**Calculated values of minimum direct gaps across crystals that contain carbon**

We compute the minimum direct gaps of 9 crystals that contain carbon with PBE+D3, using VASP, and collect the results in the table below. Before computing these values, we optimize the structures with PBEsol. We obtain the mean atomic mass from the chemical formula, not from the calculations.

```
crystal     structure  mean atomic mass (u)  minimum direct gap (eV)
SiC       zinc blende                    20                     4.54
SiC          wurtzite                    20                     3.97
Si2CN4           Aea2                    18                     4.41
SnC          wurtzite                    65                     1.02
KCaCO3F         P-6m2                    23                     4.50
SnC       zinc blende                    65                     0.82
Na3AlSeC         Ima2                    31                     0.95
Si2PbC3          P3m1                    50                     1.21
SiC            P6_3mc                    20                     3.34
```

A larger minimum direct gap mostly goes with a lower mean atomic mass in this set. SiC (zinc blende) and Si2CN4 illustrate a departure: the minimum direct gap is 4.54 eV for SiC (zinc blende) and 4.41 eV for Si2CN4, but the mean atomic mass of SiC (zinc blende) (20 u) is higher than that of Si2CN4 (18 u). The 5 crystals that contain silicon have a mean minimum direct gap of 3.49 eV, and the remaining ones a mean minimum direct gap of 1.82 eV.